For 6 crystals that contain chromium, the density, maximum atomic spin moment and mean nearest-neighbour distance were calculated with vdW-DF-cx, using VASP 6.6.1. The results are given in the table below. The mean atomic mass is taken from the formula of each crystal and was not calculated.

| crystal | density (g/cm³) | max. spin moment of an atom (μB) | mean atomic mass (u) | mean nearest-neighbour distance (Å) |
|---|---|---|---|---|
| CrAgTe2 (P-3m1) | 7.46 | 3.129 | 103.77 | 2.812 |
| CrAuTe2 (P-3m1) | 9.15 | 3.122 | 126.04 | 2.808 |
| LiCrTe2 (P-3m1) | 5.81 | 3.025 | 78.53 | 2.780 |
| CrCuTe2 (P-3m1) | 7.40 | 3.081 | 92.69 | 2.757 |
| CrFe2Co2Ni7 (P-4m2) | 9.03 | 2.831 | 57.70 | 2.455 |
| CrCo2Si (Heusler) | 7.58 | 2.006 | 49.49 | 2.415 |

Of the crystals in the table, CrAgTe2 has the largest maximum atomic spin moment, at 3.129 μB, and CrCo2Si has the smallest, at 2.006 μB. In most cases, a larger maximum atomic spin moment goes together with a larger mean nearest-neighbour distance. Comparing CrCuTe2 with LiCrTe2 shows an exception. The maximum atomic spin moment of CrCuTe2 is larger (3.081 μB against 3.025 μB), while its mean nearest-neighbour distance is smaller (2.757 Å against 2.780 Å). The series CrCuTe2 3.081 μB, CrAgTe2 3.129 μB, CrAuTe2 3.122 μB differs only in one element, taken further down the same group each time. The maximum atomic spin moment does not follow one direction throughout.